# Calculated formation energy, band gap and mean nearest-neighbour distance for crystals of space group P-3m1 that contain lead

Using VASP at the r2SCAN level, we computed the formation energy, band gap and mean nearest-neighbour distance of 10 crystals of space group P-3m1 that contain lead. The table collects these results.

\begin{tabular}{lrrr}
\hline
crystal & formation energy (eV/atom) & band gap (eV) & mean nearest-neighbour distance (Å) \\
\hline
Zn2PbS3 & -0.617 & 0.30 & 2.618 \\
CdPb2Te3 & -0.467 & 0.34 & 3.161 \\
Be2PbP2 & -0.173 & 0.00 & 2.394 \\
Ti3SnPb2O9 & -2.507 & 1.65 & 2.125 \\
Hg2PbS3 & -0.257 & 0.00 & 2.812 \\
Cd2PbS3 & -0.693 & 0.95 & 2.779 \\
Pb2SeS & -0.676 & 0.65 & 3.031 \\
SnPb2Se3 & -0.588 & 0.28 & 3.053 \\
Sn2PbSe3 & -0.497 & 0.00 & 3.023 \\
K2Pb7 & -0.169 & 0.00 & 3.380 \\
\hline
\end{tabular}

- No crystal in the table exceeds K2Pb7 in formation energy (−0.169 eV/atom), and none falls below Ti3SnPb2O9 (−2.507 eV/atom).
- Compare the band gap with the formation energy: where the first is larger, the second is usually lower.
- CdPb2Te3 and SnPb2Se3 go against this. The band gap is larger for CdPb2Te3 (0.34 eV) than for SnPb2Se3 (0.28 eV), whereas the formation energy of CdPb2Te3, −0.467 eV/atom, is higher than that of SnPb2Se3, −0.588 eV/atom.
- Among the crystals that contain tin, 3 in number, the formation energy averages −1.197 eV/atom. The other crystals average −0.436 eV/atom.